**Computed mean nearest-neighbour distance, band gap and energy above the bulk of single layers**

Each row is one of 8 single layers. The columns hold mean nearest-neighbour distance, band gap and energy above the bulk. The values come from PBE+rVV10L calculations run in VASP.

```
crystal,mean nearest-neighbour distance (Å),band gap (eV),energy above the bulk (J/m²)
Bi2Te3,3.11,0.99,0.30
SnBiSbTe4,3.09,0.68,0.30
BiSbTe3,3.07,0.76,0.32
WTe2,2.73,1.13,0.34
ZrSe2,2.70,0.42,0.26
ReTeS,2.52,0.00,0.40
TaS2,2.48,0.00,0.30
MoS2,2.41,1.74,0.30
```

The mean nearest-neighbour distances and the band gaps in this table are not clearly related.